For each of 6 gallium vacancies in crystals that contain tellurium, the defect formation energy, maximum shift of a host atom and outward shift of the neighbours were calculated with PBE in GPAW and entered in the table below.

| crystal | crystal structure | defect | defect formation energy (eV) | max. shift of a host atom (Å) | mean outward shift of neighbours (Å) |
|---|---|---|---|---|---|
| Ga7Te10 | R32 | Ga vacancy (site 1 of 3), cell of 33 atoms | 1.083 | 1.430 | 0.151 |
| GaGeTe | – | Ga vacancy, sheet, cell of 23 atoms | 1.830 | 1.443 | −0.086 |
| GaInTe2 | – | Ga vacancy (site 2 of 2), sheet, cell of 35 atoms | 1.980 | 1.197 | −0.625 |
| Ga2CdTe4 | I-4 | Ga vacancy (site 2 of 2), cell of 34 atoms | 2.318 | 0.800 | −0.554 |
| Ga2TeS2 | I4_1md | Ga vacancy, cell of 29 atoms | 2.774 | 1.143 | −0.278 |
| ZnGa2Te4 | I-4 | Ga vacancy (site 1 of 2), cell of 34 atoms | 2.816 | 0.216 | −0.196 |

- On the whole, the maximum shift of a host atom is smaller where the defect formation energy is higher.
- The Ga vacancy in GaGeTe and the Ga vacancy in Ga7Te10 do not fit the pattern. With 1.830 eV, the Ga vacancy in GaGeTe has a higher defect formation energy than the Ga vacancy in Ga7Te10 with 1.083 eV, yet the maximum shift of a host atom of the Ga vacancy in GaGeTe (1.443 Å) is larger than that of the Ga vacancy in Ga7Te10 (1.430 Å).
- The highest defect formation energy belongs to the Ga vacancy in ZnGa2Te4 (2.816 eV) and the lowest to the Ga vacancy in Ga7Te10 (1.083 eV).
- With nearly equal defect formation energy, 2.774 eV for the Ga vacancy in Ga2TeS2 and 2.816 eV for the Ga vacancy in ZnGa2Te4, the two crystals differ clearly in maximum shift of a host atom: 1.143 Å against 0.216 Å.

The defects are treated as neutral, and the pure elements serve as the reference for the atoms exchanged.